GPAW with local orbitals was used to calculate band gaps at the PBE level for 12 crystals that contain oxygen, and the table reports the values obtained. Structural relaxation was performed separately, with PBEsol. The mean atomic mass is not a calculated result. It follows directly from the chemical formula.

| crystal | band gap (eV) | mean atomic mass (u) |
|---|---|---|
| ZrHfTiSnO8 (C222) | 3.0 | 47.0 |
| Ta2O5 (Pbam) | 2.8 | 63.1 |
| TeO2 (P4_32_12) | 2.8 | 53.2 |
| MgTi2O5 (Cmcm) | 2.7 | 25.0 |
| AlInO3 (R3c) | 2.4 | 38.0 |
| MgSn2O5 (Cmcm) | 1.9 | 42.7 |
| Ta2O5 (I4/mmm) | 1.5 | 63.1 |
| Zr2SiSnO8 (Pmmm) | 1.5 | 38.1 |
| WMoO6 (Cmm2) | 0.9 | 47.0 |
| TiGe2O6 (I4/mmm) | 0.0 | 32.1 |
| IrO2 (rutile) | 0.0 | 74.7 |
| NbV3O8 (Cmmm) | 0.0 | 31.1 |

The values of band gap and mean atomic mass in the table are not related in a clear way.